### The change in volume per atom and maximum gap near the Fermi level of point defects in crystals that contain selenium

For this report I calculated the change in volume per atom and maximum gap near the Fermi level of 7 point defects in crystals that contain selenium with rVV10, using the unnamed code, and the results are collected in the table.

```
crystal,crystal structure,defect,change in volume (%),max. gap near the Fermi level (eV)
WSe2,P6_3/mmc,"Br-doped, cell of 24 atoms",-0.10,0.678
W2SeS3,P3m1,"P-doped, cell of 24 atoms",-0.41,0.713
WTeSe,P6_3mc,"Cl-doped, cell of 24 atoms",-0.58,0.579
HfSe2,CdI2 type,"S-doped, cell of 27 atoms",-0.60,0.453
MoSe2,P6_3/mmc,"C-doped, cell of 24 atoms",-1.00,0.280
Ge2SnPbSe4,Pm,"12.5% Cl, +2.25% biaxial strain in the (001) plane",-1.41,0.576
HgSe,P3_221,"Ge-doped, cell of 24 atoms",-1.66,0.353
```

There is a rough trend in the table. The crystals with a larger change in volume per atom usually also have a larger maximum gap near the Fermi level. An example that breaks the pattern is Br-doped WSe2 compared with P-doped W2SeS3. Its change in volume per atom (-0.10 %) is larger than that of P-doped W2SeS3 (-0.41 %), and still its maximum gap near the Fermi level (0.678 eV) is smaller than the 0.713 eV of P-doped W2SeS3. Of all the crystals in the table, Br-doped WSe2 has the largest change in volume per atom (-0.10 %) and Ge-doped HgSe the smallest (-1.66 %).